## Calculated band gaps of crystals of space group Cm

For 9 crystals of space group Cm, the band gaps were calculated with PBEsol using FLEUR MaX-R8.1. The results are given in the table below. Prior to these calculations, the structures were relaxed with r2SCAN. The mean atomic mass column was determined from the composition alone and did not depend on the calculations.

| crystal | mean atomic mass (u) | band gap (eV) |
|---|---|---|
| Ga2AsP | 61.34 | 0.9 |
| GaAl3N4 | 25.84 | 3.5 |
| Al2AsP | 39.96 | 1.3 |
| TaAg2Pt2 | 157.37 | 0.0 |
| In2AsP | 83.88 | 0.0 |
| Nb3V2N5 | 45.06 | 0.0 |
| SiC | 20.05 | 2.0 |
| MgZnO2 | 30.42 | 1.8 |
| Co2NiRuSi8 | 41.86 | 0.0 |

Replacing one element by the next one down its group lowered the band gap at every step: Al2AsP 1.3 eV, Ga2AsP 0.9 eV, In2AsP 0.0 eV. The mean atomic mass tended to be lower where the band gap was larger, with some exceptions. The trend was broken by Ga2AsP and Co2NiRuSi8: although the band gap was larger for Ga2AsP (0.9 eV) than for Co2NiRuSi8 (0.0 eV), the mean atomic mass of Ga2AsP was higher, at 61.34 u against 41.86 u. The band gaps from PBEsol are typically lower than those found by measurement.